# The Poisson's ratio, transverse speed of sound and Young's modulus of crystals of space group P-62m from calculation

Every value in the table below is a calculated one: MACE was used with MACE-MPA-0 to obtain the Poisson's ratio, transverse speed of sound and Young's modulus of 15 crystals of space group P-62m.

| crystal | Poisson's ratio | transverse speed of sound (km/s) | Young's modulus (GPa) |
|---|---|---|---|
| ZrZnSi | 0.2850 | 3.1 | 149.56 |
| TaNb5N6 | 0.3106 | 4.4 | 462.04 |
| Ga2Ni6B | 0.3206 | 2.9 | 184.34 |
| ThInIr | 0.3567 | 1.7 | 106.09 |
| TiNbGe | 0.2768 | 3.6 | 246.28 |
| NbPdSi | 0.3256 | 3.0 | 202.09 |
| Zr3Al3Cu2Pd | 0.2933 | 2.9 | 138.66 |
| Hf3As2S3 | 0.3338 | 2.0 | 87.36 |
| TiVGe | 0.3072 | 3.3 | 180.27 |
| PdWGe | 0.3814 | 2.2 | 181.65 |
| TiTaGe | 0.2866 | 3.1 | 250.17 |
| NiRu2 | 0.3006 | 3.4 | 334.77 |
| Ni6SiGe2 | 0.3404 | 2.8 | 172.59 |
| Cu2Si | 0.3800 | 2.1 | 88.24 |
| ScPdSi | 0.2698 | 3.3 | 168.30 |

The transverse speed of sound follows the Young's modulus fairly well here. In most pairs of crystals, the one with the higher Young's modulus also has the higher transverse speed of sound. One exception is worth pointing out: Ga2Ni6B has a higher Young's modulus than ScPdSi (184.34 GPa against 168.30 GPa), but its transverse speed of sound is lower, 2.9 km/s compared with 3.3 km/s. The 3 crystals that contain niobium have a mean transverse speed of sound of 3.7 km/s, while the rest average 2.7 km/s. TiVGe and PdWGe have nearly the same Young's modulus, 180.27 GPa and 181.65 GPa, but clearly different values of transverse speed of sound: 3.3 km/s and 2.2 km/s. At one end of the range is TaNb5N6, whose transverse speed of sound is highest in the table at 4.4 km/s, and at the other end is ThInIr, whose transverse speed of sound is lowest, at 1.7 km/s.